**Table of Fermi velocity and volume per atom for crystals of space group F-43m**

Below are Fermi velocity and volume per atom of 10 crystals of space group F-43m. All values were calculated with SCAN using GPAW 26.7.0.

```
crystal   mean Fermi velocity (×10⁵ m/s)  volume per atom (Å³)
InCu2Au                            13.17                15.338
AlCu2Au                            12.71                13.505
Li2InPd                             9.37                15.772
Li2GaPd                             9.09                13.575
Li2AlPd                             8.90                13.694
Li2GaRh                             8.32                12.980
Li2AlRh                             8.28                13.074
Li2InRh                             8.02                15.174
Cu2AuBi                             6.41                17.544
TiAlAgIr                            3.16                14.944
```

Sorting by Fermi velocity gives no recognizable pattern in volume per atom. Replacing one element by its heavier group neighbours raises the Fermi velocity each time: Li2AlPd 8.90 ×10⁵ m/s, Li2GaPd 9.09 ×10⁵ m/s, Li2InPd 9.37 ×10⁵ m/s.

The Fermi velocity ranges from 3.16 ×10⁵ m/s for TiAlAgIr to 13.17 ×10⁵ m/s for InCu2Au. Mean Fermi velocity: 10.76 ×10⁵ m/s for the 3 entries that contain gold, 7.88 ×10⁵ m/s for the rest.